For 12 crystals of four elements, the minimum direct gap, maximum zone-centre phonon frequency without LO shift and minimum optical phonon frequency were calculated with r2SCAN using the unnamed plane-wave code and are given below.

| crystal | minimum direct gap (eV) | max. phonon at Γ, no LO shift (cm⁻¹) | min. optical phonon at Γ (cm⁻¹) |
|---|---|---|---|
| Cs2LiLaF6 (Fm-3m) | 7.415 | 438.9 | 73.7 |
| Mg2ZnC3N6 (C2/m) | 3.714 | 2120.0 | 134.8 |
| MgPb2TeO6 (Fm-3m) | 3.446 | 769.8 | −103.7 |
| Ba3CaNb2O9 (P-3m1) | 3.440 | 818.5 | 65.2 |
| LiAl3As2Se2 (P-4m2) | 2.263 | 411.4 | 67.2 |
| Al4GaAs4P (R3m) | 1.881 | 440.9 | 53.0 |
| K2Ag2GeSe4 (Fddd) | 1.561 | 283.5 | 22.3 |
| ZnPbTeSe (P3m1) | 1.427 | 202.5 | 22.0 |
| Cd2PbTe2Se (Cm) | 1.289 | 174.0 | 12.7 |
| Ga3CuP2S2 (P-4m2) | 1.067 | 391.0 | 75.1 |
| MgCu2SnS4 (I-42m) | 0.619 | 367.3 | 75.9 |
| GePb3TeSe3 (Cm) | 0.460 | 186.6 | −29.6 |

Among these crystals, the minimum direct gap of Cs2LiLaF6 is largest, at 7.415 eV. That of GePb3TeSe3 is smallest, at 0.460 eV. A larger minimum direct gap mostly goes with a higher maximum zone-centre phonon frequency without LO shift. Compared with Ba3CaNb2O9, Cs2LiLaF6 has a larger minimum direct gap, 7.415 eV against 3.440 eV, and nevertheless a lower maximum zone-centre phonon frequency without LO shift, 438.9 cm⁻¹ against 818.5 cm⁻¹. Likewise, K2Ag2GeSe4 combines a larger minimum direct gap than Ga3CuP2S2 (1.561 eV vs. 1.067 eV) with a lower maximum zone-centre phonon frequency without LO shift (283.5 cm⁻¹ vs. 391.0 cm⁻¹). The mean minimum direct gap is 1.400 eV among the 5 crystals that contain selenium and 3.083 eV among the others. Negative entries in the phonon table denote imaginary frequencies, which indicate that the structure is not stable in this form.